Using SevenNet 0.13.0 with SevenNet-l3i5, outward shift of the neighbours and defect formation energy were calculated for 12 point defects in crystals that contain arsenic. The table gives the results.

```
crystal      crystal structure                                                                       defect  mean outward shift of neighbours (Å)  defect formation energy (eV)
Al3SbAs2                 I-4m2                                                 As vacancy, cell of 53 atoms                                -0.469                         3.350
Al4AsP3                  I-42m  P-on-As antisite, −0.5% biaxial strain in the (001) plane, cell of 40 atoms                                -0.080                        -0.291
Ga2AsP                      Cm                                    P vacancy (site 1 of 2), cell of 31 atoms                                -0.043                         2.718
AlBAs2              I2_12_12_1                                   Al vacancy (site 2 of 2), cell of 31 atoms                                -0.200                         1.690
Al2Ga2SbAs3               Amm2                                   As vacancy (site 2 of 2), cell of 47 atoms                                -0.181                         2.973
ZrAs                  P6_3/mmc                                   As vacancy (site 1 of 2), cell of 31 atoms                                -0.092                         0.559
Al3Ga2As5                  R3m                                   Ga vacancy (site 1 of 2), cell of 29 atoms                                -0.249                         2.284
AlAs               zinc blende                                                 As vacancy, cell of 53 atoms                                -0.370                         3.555
Ga4InAs5                   R3m                                   As vacancy (site 2 of 5), cell of 29 atoms                                 0.029                         2.620
Al3AsP2                   P3m1                             Al-on-P antisite (site 1 of 2), cell of 24 atoms                                 0.162                         3.345
Ga3B4As7                   R3m                                   As vacancy (site 5 of 7), cell of 41 atoms                                -0.383                         0.396
Al3Ga3As5N                Pmm2                                   Ga vacancy (site 1 of 3), cell of 23 atoms                                -0.179                         2.107
```

Within this set, the defect formation energy cannot be read off from the outward shift of the neighbours. At 3.555 eV, the defect formation energy of the As vacancy in AlAs is the highest in the set, while the P-on-As antisite in Al4AsP3 sits at the bottom with -0.291 eV.